Table: volume per atom and density for crystals of space group P-3m1 that contain nitrogen

Below are 13 crystals of space group P-3m1 that contain nitrogen. Their volume per atom and density were computed at the PBE level with VASP 6.6.1. A note on the mass column. No calculation is needed for it. It comes from the chemical formula alone. Volumes from PBE are mostly slightly too large. As a result, the densities are slightly too low.

```
crystal  volume per atom (Å³)  density (g/cm³)  mean atomic mass (u)
BSi2N                    14.3              2.3                    20
B2N                       6.6              3.0                    12
CaSc2N2                  15.9              3.3                    32
ZnSi2N                   12.7              4.4                    34
NbAl2N3                  11.2              4.7                    31
MgGe2N3                  10.2              5.7                    35
Y2AlN3                   11.9              5.7                    41
Ga3As2N                  16.2              6.4                    62
GeSn2N2                  17.2              6.5                    68
HfTi5N6                  10.0              7.0                    42
Gd2ZrN3                  14.1              8.8                    75
Hf2TaN2                  16.6             11.3                   113
Hf4N2O                   13.4             13.4                   108
```

Which crystal has the highest density? It is Hf4N2O, at 13.4 g/cm³. The lowest belongs to BSi2N, at 2.3 g/cm³. A rough rule holds in this set. A higher density tends to come with a higher mean atomic mass. Treat it as a tendency only. The trend does not hold for every pair. Compare B2N with BSi2N. The density of B2N is 3.0 g/cm³, that of BSi2N is 2.3 g/cm³. But the mean atomic mass of B2N is lower, at 12 u against 20 u. BSi2N is less dense than B2N, even though its atoms are heavier. The reason is that they take up more room: 14.3 Å³ per atom against 6.6 Å³. In this table, 3 crystals contain hafnium. Their mean density is 10.6 g/cm³. The remaining crystals average 5.1 g/cm³.